For 13 crystals that contain fluorine, we calculated the band gap and formation energy with rVV10 in VASP 6.6.1, and the results are listed in the table. The mean atomic mass follows from the formula of each crystal and was not calculated.

```
crystal    structure  mean atomic mass (u)  band gap (eV)  formation energy (eV/atom)
AuF2            Pbca                 78.32          0.000                      -0.966
ScNbPb2F6       Amm2                 66.62          0.000                      -2.464
GePbF4          P2_1                 59.30          3.709                      -2.386
ZrHfN2F2       P-4m2                 55.95          3.316                      -2.498
ScNbSn2F6       Amm2                 48.93          0.000                      -2.384
HfTiN2F2       P-4m2                 48.73          2.129                      -2.244
AgF2            Pbca                 48.62          0.000                      -1.276
GeSnF4          P2_1                 44.56          3.688                      -2.343
Y2PF3           Cmmm                 44.30          0.786                      -3.032
CuF2            Pbca                 33.85          0.225                      -1.657
AsPN2F4           Cm                 26.24          3.456                      -1.327
LiF2            Cmce                 14.98          0.000                      -2.035
PH2C8SF3         P-1                 14.54          1.325                      -0.354
```

The band gap and the formation energy of these crystals do not follow each other in any clear way. Averaged over the 3 crystals that contain nitrogen, the band gap is 2.967 eV, compared with 0.973 eV for the remaining ones.